Computed density, volume per atom and formation energy of selected crystals of three elements

This table holds calculated density, volume per atom and formation energy for 10 crystals of three elements. The calculations used MACE-MPA-0 as implemented in MACE.

```
crystal    structure  density (g/cm³)  volume per atom (Å³)  formation energy (eV/atom)
Fe5CuRh4        P4/m              9.3                  13.5                      0.0133
TiTa2C3         Immm             11.4                  10.8                     -0.7841
ZrHfO4          P2/c              6.3                  14.6                     -3.6179
Si2GeSn2         R3m              4.6                  26.3                      0.1475
TiSn3O8          R-3              6.7                  11.1                     -2.0357
Zr5Sb3As    P6_3/mcm              7.7                  21.4                     -0.8453
SiSeS     I2_12_12_1              3.0                  25.4                     -0.5193
Zr3TiO8         P2/m              4.9                  12.7                     -3.3777
CeCu2Si2      I4/mmm              6.5                  16.5                     -0.5750
ZrTa2C3         Pmmn             11.5                  11.7                     -0.7524
```

In most cases, the volume per atom is smaller where the density is higher. Zr5Sb3As has a higher density than Zr3TiO8 (7.7 g/cm³ against 4.9 g/cm³). Its volume per atom is nevertheless larger: 21.4 Å³ against 12.7 Å³. Why Zr5Sb3As is denser than Zr3TiO8 despite more volume per atom: its atoms are heavier on average (100 u against 37 u). Likewise, Fe5CuRh4 has a higher density than TiSn3O8 (9.3 g/cm³, 6.7 g/cm³), and still its volume per atom of 13.5 Å³ is larger than the 11.1 Å³ found for TiSn3O8. Fe5CuRh4 takes more room per atom than TiSn3O8 and is still denser. Its atoms average 75 u, those of TiSn3O8 44 u, and this settles it. Range of the volume per atom: from 10.8 Å³ for TiTa2C3 to 26.3 Å³ for Si2GeSn2. The 3 crystals that contain silicon have a mean volume per atom of 22.7 Å³, the others one of 13.7 Å³.